Below are 13 crystals that contain thulium with their volume per atom and formation energy. The values come from calculations with PBE, run in VASP 6.6.1. The mean atomic mass was not calculated with the other values. It is taken from the formula.

```
crystal                mean atomic mass (u)  volume per atom (Å³)  formation energy (eV/atom)
TmFeBi3 (Pbcm)                          170                 25.60                       -0.16
Tm6CoRh (Pmc2_1)                        147                 24.99                       -0.37
Tm4MgNi (F-43m)                         126                 25.14                       -0.22
Tm2NiSn4 (Cmcm)                         124                 23.29                       -0.51
Tm4InNi2Ge4 (C2/m)                      109                 19.36                       -0.77
TmVRh (Pnma)                            108                 18.69                       -0.41
Tm2Co3Sn (P6_3/mmc)                     106                 16.92                       -0.33
TmNiSi (P2_13)                           85                 17.72                       -0.75
Tm3Al2Ni6 (Im-3m)                        83                 15.65                       -0.60
DyTmFe4Ni6 (Pmmm)                        76                 13.87                       -0.24
Tm2FeOs2Si10 (P4/mbm)                    70                 15.56                       -0.20
Tm2Co7B3 (P6/mmm)                        65                 11.41                       -0.43
Sm2TmAl9Co2 (Immm)                       59                 18.20                       -0.46
```

Of these crystals, TmFeBi3 has the highest formation energy, at -0.16 eV/atom. Tm4InNi2Ge4 has the lowest formation energy, at -0.77 eV/atom. In this table, the formation energy does not clearly track the mean atomic mass. Averaged over the 3 crystals that contain iron, the formation energy is -0.20 eV/atom. For the others it is -0.48 eV/atom.